Minimum optical phonon frequency, mean nearest-neighbour distance and maximum zone-centre phonon frequency without LO shift across crystals of two elements

We calculated the minimum optical phonon frequency, mean nearest-neighbour distance and maximum zone-centre phonon frequency without LO shift for 12 crystals of two elements, using PBEsol in the unnamed code, and collected the results in the table that follows. Keep in mind that the mean atomic mass is fixed by the formula and isn't calculated.

```
crystal         mean atomic mass (u)  min. optical phonon at Γ (cm⁻¹)  mean nearest-neighbour distance (Å)  max. phonon at Γ, no LO shift (cm⁻¹)
SnB3 (R-3m)                    37.78                              137                               1.8952                                 795.0
Lu2O3 (Ia-3)                   79.59                               80                               2.1881                                 603.1
GeF2 (Pnma)                    36.88                              -91                               1.9551                                 509.9
Co3As (Pm-3n)                  62.93                              -69                               2.3075                                 348.9
Co7Ni2 (P-31m)                 58.88                              133                               2.4360                                 281.8
Ge11Sn3 (R3m)                  82.50                               30                               2.5055                                 273.0
MgAl (Fd-3m)                   25.64                              163                               2.9139                                 267.0
V3Sn (Pm-3n)                   67.88                               92                               2.5225                                 263.6
Cu2Ru (Immm)                   76.05                              151                               2.4752                                 225.0
AgMo (Pmma)                   101.91                             -107                               2.6620                                 207.2
ZnTe (P6_422)                  96.49                               43                               2.6625                                 201.1
Ta8Co (I4/mmm)                167.39                               87                               2.7564                                 182.4
```

Of all the crystals here, the mean nearest-neighbour distance is largest for MgAl (2.9139 Å) and smallest for SnB3 (1.8952 Å). If you sort by maximum zone-centre phonon frequency without LO shift, the mean nearest-neighbour distances tend to drop as you go, so a higher maximum zone-centre phonon frequency without LO shift mostly goes with a smaller mean nearest-neighbour distance. An exception is MgAl: its maximum zone-centre phonon frequency without LO shift is higher than that of AgMo (267.0 cm⁻¹ against 207.2 cm⁻¹), yet its mean nearest-neighbour distance is larger (2.9139 Å against 2.6620 Å). One thing to watch in this table is how imaginary frequencies are written. They show up as negative numbers, and any negative entry tells us the structure isn't stable in this form.